Using PBE+U in VASP, we obtained the formation energy, net spin moment per atom and volume per atom of 13 crystals of space group P-3 that contain oxygen. The table shows them. The mean atomic mass follows directly from the composition. It is not computed.

```
crystal,formation energy (eV/atom),net moment per atom (μB),mean atomic mass (u),volume per atom (Å³)
NaLi2Mn6O12,-2.00,1.000,26.6,10.1
CsNiMo2O8,-1.87,0.083,42.6,19.2
Na2Mn6AgO12,-1.81,1.000,32.2,10.7
Li14Mn2O9,-2.04,0.400,14.0,9.7
NaCr6Ag2O12,-1.85,0.714,35.4,10.8
Na8Fe2Ag6O9,-1.04,0.000,43.5,15.2
K14Co2O9,-1.29,0.240,32.4,21.0
K2Cr2Pb2O7,-1.86,0.000,54.5,18.9
Na8Tl6Co2O9,-1.21,0.240,66.9,18.9
Na14Ni2O9,-1.42,0.160,23.3,14.3
Li2V6TlO12,-2.36,0.429,34.1,10.7
NaV6Au2O12,-1.92,0.429,43.6,11.3
CsNb2VO8,-2.68,0.000,41.5,20.1
```

For the 3 crystals that contain manganese, the net spin moment per atom averages 0.800 μB. The remaining crystals average 0.229 μB. In most cases, a larger volume per atom goes with a smaller net spin moment per atom. Compare K14Co2O9 with Na8Fe2Ag6O9. The volume per atom of K14Co2O9 is larger, at 21.0 Å³ against 15.2 Å³. But its net spin moment per atom is larger, at 0.240 μB against 0.000 μB.